Work function and mean nearest-neighbour distance in films that contain aluminium

Here we collect the work function and mean nearest-neighbour distance of 6 films that contain aluminium. The values come from calculations with PBEsol, run in GPAW 26.7.0.

\begin{tabular}{lrrrr}
\hline
crystal & crystal structure & film & work function (eV) & mean nearest-neighbour distance (Å) \\
\hline
Ti2AlMo(110) & Heusler & 6.7 Å & 4.548 & 2.659 \\
AlAs(110) & rock salt & 13.0 Å & 4.758 & 2.571 \\
Al5Ag(100) & C2/m & 14.0 Å & 4.105 & 2.822 \\
Ti2NbAl3(10-10) & P-3m1 & 15.6 Å & 4.090 & 2.656 \\
AlFeCo2(110) & Heusler & 4.0 Å & 4.796 & 2.357 \\
Ta2AlGa(110) & Pmmm & 9.3 Å & 4.819 & 2.755 \\
\hline
\end{tabular}

The work function and the mean nearest-neighbour distance show no clear relation in this table. Ta2AlGa(110) has the largest work function in the table, 4.819 eV. Ti2NbAl3(10-10) has the smallest, 4.090 eV.